I ran PBE calculations in GPAW 26.7.0 for 8 single layers and collected their ionisation energy, minimum direct gap, mean nearest-neighbour distance and electron affinity in the table below.

```
crystal    ionisation energy (eV)  minimum direct gap (eV)  mean nearest-neighbour distance (Å)  electron affinity (eV)
TiSnF8                      10.69                     3.93                                 1.89                   6.766
ZnGeBr6                      6.98                     1.48                                 2.54                   5.533
ZrSnO4                       7.95                     3.03                                 2.11                   5.323
ZrHf2SeS5                    6.15                     1.09                                 2.57                   5.141
PtSn3S8                      6.51                     1.68                                 2.49                   4.952
CdSnI4                       5.82                     2.16                                 3.08                   3.917
As                           4.63                     0.90                                 2.49                   3.823
BaSn2PbF8                    6.02                     4.35                                 2.24                   1.666
```

Ionisation energy and electron affinity broadly move together. Most crystals with a higher ionisation energy also have a larger electron affinity. I find that ZrSnO4 and ZnGeBr6 break the tendency. ZrSnO4 has the higher ionisation energy (7.95 eV to 6.98 eV), while its electron affinity, 5.323 eV, is smaller than that of ZnGeBr6, 5.533 eV. The electron affinity ranges from 1.666 eV for BaSn2PbF8 to 6.766 eV for TiSnF8.